The effective hole mass, effective electron mass and band gap of 10 crystals that contain chlorine were calculated with WC, using FLEUR, and are collected in the table. Structural relaxation had been carried out beforehand with PBE.

\begin{tabular}{lrrr}
\hline
crystal & hole mass (mₑ) & electron mass (mₑ) & band gap (eV) \\
\hline
PbClF (P4/nmm) & 1.53 & 0.5 & 3.317 \\
CsKICl (R3m) & 1.66 & 0.4 & 3.790 \\
Li2HCl (P4/mbm) & 0.71 & 0.5 & 2.634 \\
Cs2AgAsCl6 (Fm-3m) & 0.44 & 0.3 & 1.201 \\
Na2HCl (P4/mbm) & 1.05 & 0.5 & 2.644 \\
CsMgCl3 (P6\_3/mmc) & 2.31 & 0.4 & 5.020 \\
Pb2SbCl (P3m1) & 1.09 & 0.3 & 0.406 \\
Tl3Br2Cl (P-6m2) & 0.42 & 0.3 & 2.013 \\
AgCl (rock salt) & 0.71 & 0.3 & 0.724 \\
K2NaCl3 (I4/mmm) & 1.93 & 0.4 & 4.817 \\
\hline
\end{tabular}

The band gap and the effective hole mass tend to rise together. Tl3Br2Cl and Pb2SbCl go against this: Tl3Br2Cl has the larger band gap (2.013 eV against 0.406 eV), yet its effective hole mass is smaller (0.42 mₑ against 1.09 mₑ). The band gap ranges from 0.406 eV for Pb2SbCl to 5.020 eV for CsMgCl3.